Density of states near the Fermi level and Fermi velocity computed for crystals of three elements

The density of states near the Fermi level and Fermi velocity given below for 11 crystals of three elements come from calculations with BLYP in SIESTA. Each structure was first relaxed with PBE, and these calculations started from the result. The mean atomic mass is not a result of the calculations but follows directly from the formula.

| crystal | structure | DOS within 0.2 eV of the Fermi level (states/eV per atom) | mean atomic mass (u) | mean Fermi velocity (×10⁵ m/s) |
|---|---|---|---|---|
| TiAlN2 | P-4m2 | 0.61 | 26 | 2.818 |
| NbVC2 | R-3m | 0.45 | 42 | 4.693 |
| NbRuN2 | P3m1 | 0.41 | 55 | 5.186 |
| HfMoN2 | P-6m2 | 0.65 | 76 | 2.660 |
| Cr2SbAs | P-6m2 | 0.62 | 75 | 4.092 |
| Fe2CoPt | R3m | 0.88 | 91 | 3.097 |
| CrCo2Si | Heusler | 0.55 | 49 | 2.012 |
| MnCoNi2 | Pmmm | 0.93 | 58 | 2.669 |
| ScHfCo2 | Heusler | 0.56 | 85 | 4.326 |
| CoNi2Mo | F-43m | 1.16 | 68 | 1.891 |
| CoNi2Pd | F-43m | 1.38 | 71 | 2.175 |

The Fermi velocity is highest for NbRuN2 (5.186 ×10⁵ m/s) and lowest for CoNi2Mo (1.891 ×10⁵ m/s). On the whole, crystals with a higher Fermi velocity tend to have a lower density of states near the Fermi level, although the trend is not without exceptions. Fe2CoPt and CrCo2Si run against this tendency. Although the Fermi velocity of Fe2CoPt is higher, 3.097 ×10⁵ m/s as against 2.012 ×10⁵ m/s, its density of states near the Fermi level (0.88 states/eV per atom) is higher than that of CrCo2Si (0.55 states/eV per atom). Averaged over the 3 crystals that contain nickel, the Fermi velocity is 2.245 ×10⁵ m/s, whereas the remaining crystals average 3.611 ×10⁵ m/s.